The table lists the band gap, ionisation energy and electron affinity of 6 films that contain carbon, as calculated at the LDA level with GPAW. Structural relaxation had been performed with PBE before the calculations reported here.

| crystal | crystal structure | film | band gap (eV) | ionisation energy (eV) | electron affinity (eV) |
|---|---|---|---|---|---|
| SnC(110) | zinc blende | 9.0 Å, H-capped | 1.71 | 4.69 | 2.982 |
| SiC(110) | zinc blende | 18.6 Å, H-capped | 1.55 | 5.20 | 3.652 |
| Si2GeC(11-20) | R3m | 3.4 Å | 0.57 | 4.93 | 4.354 |
| CO2(100) | P4_12_12 | 6.1 Å | 4.79 | 9.20 | 4.411 |
| Si5PbC6(10-10) | P31m | 14.4 Å | 1.54 | 6.13 | 4.591 |
| Si2SnC3(100) | Imm2 | 9.7 Å | 0.29 | 5.39 | 5.097 |

Where the ionisation energy is higher, the electron affinity is mostly larger too. CO2(100) goes against this: its ionisation energy is higher than that of Si2SnC3(100) (9.20 eV against 5.39 eV), yet its electron affinity is smaller (4.411 eV against 5.097 eV). The largest electron affinity in the table is found for Si2SnC3(100) (5.097 eV), and the smallest for SnC(110) (2.982 eV).